**Crystals of space group Amm2: bulk modulus, shear modulus and density**

For 11 crystals of space group Amm2, we collect here the bulk modulus, shear modulus and density as obtained from PET-OMat-S calculations carried out in UPET 0.3.1.

| crystal | bulk modulus (GPa) | shear modulus (GPa) | density (g/cm³) |
|---|---|---|---|
| In4Sb3P | 40.91 | 18.9 | 5.245 |
| GaB3Sb4 | 74.99 | 48.6 | 5.794 |
| MgZr2In2CdNi4 | 101.35 | 37.6 | 7.572 |
| GaB3P4 | 124.57 | 93.9 | 3.378 |
| Pd5IrSi2Ge | 167.95 | 47.0 | 10.595 |
| Ti3CoPt2Si2Ge | 174.20 | 78.5 | 9.069 |
| Y2Re4GeSnC2 | 175.88 | 53.0 | 10.966 |
| Hf3Ti5N4 | 191.90 | 117.6 | 8.447 |
| Co3Pt2Re3 | 250.89 | 118.3 | 17.110 |
| Co5RhW2 | 256.31 | 136.3 | 13.157 |
| HfNb3CN3 | 259.85 | 130.3 | 9.314 |

The density ranges from 3.378 g/cm³ for GaB3P4 to 17.110 g/cm³ for Co3Pt2Re3. In most cases, a crystal with a higher bulk modulus than another also has a higher density. Among the departures from this tendency is Hf3Ti5N4. Its bulk modulus of 191.90 GPa exceeds the 167.95 GPa of Pd5IrSi2Ge, whereas its density (8.447 g/cm³) is lower than the 10.595 g/cm³ found for Pd5IrSi2Ge. The comparison of GaB3P4 with GaB3Sb4 gives a further case of this kind. With a bulk modulus of 124.57 GPa, GaB3P4 lies above GaB3Sb4 at 74.99 GPa, and still its density (3.378 g/cm³) is lower than that of GaB3Sb4 (5.794 g/cm³). The 3 crystals that contain cobalt have a mean density of 13.112 g/cm³, compared with 7.664 g/cm³ for the rest.